The table below lists the Poisson's ratio, transverse speed of sound and longitudinal speed of sound of 7 crystals that contain fluorine, calculated with PBE+U in SIESTA. The column for mean atomic mass requires no calculation of the kind described above. It is determined by the formula.

| crystal | structure | Poisson's ratio | transverse speed of sound (km/s) | mean atomic mass (u) | longitudinal speed of sound (km/s) |
|---|---|---|---|---|---|
| CsCdF3 | cubic perovskite | 0.305 | 2.316 | 60.5 | 4.4 |
| CsCaF3 | cubic perovskite | 0.280 | 2.583 | 46.0 | 4.7 |
| CsMnF3 | cubic perovskite | 0.287 | 2.635 | 49.0 | 4.8 |
| CsMgF3 | cubic perovskite | 0.253 | 2.872 | 42.8 | 5.0 |
| HfNF | half-Heusler | 0.327 | 3.054 | 70.5 | 6.0 |
| ZrZnF6 | Fm-3m | 0.345 | 3.028 | 33.8 | 6.2 |
| ZrNiF6 | Fm-3m | 0.328 | 3.303 | 33.0 | 6.5 |

A higher transverse speed of sound generally goes together with a higher longitudinal speed of sound in this table. HfNF and ZrZnF6 run against this tendency. HfNF has the higher transverse speed of sound of the two (3.054 km/s against 3.028 km/s), yet its longitudinal speed of sound is lower (6.0 km/s against 6.2 km/s). The 4 crystals that contain caesium have a mean transverse speed of sound of 2.601 km/s, the remaining ones a mean of 3.128 km/s.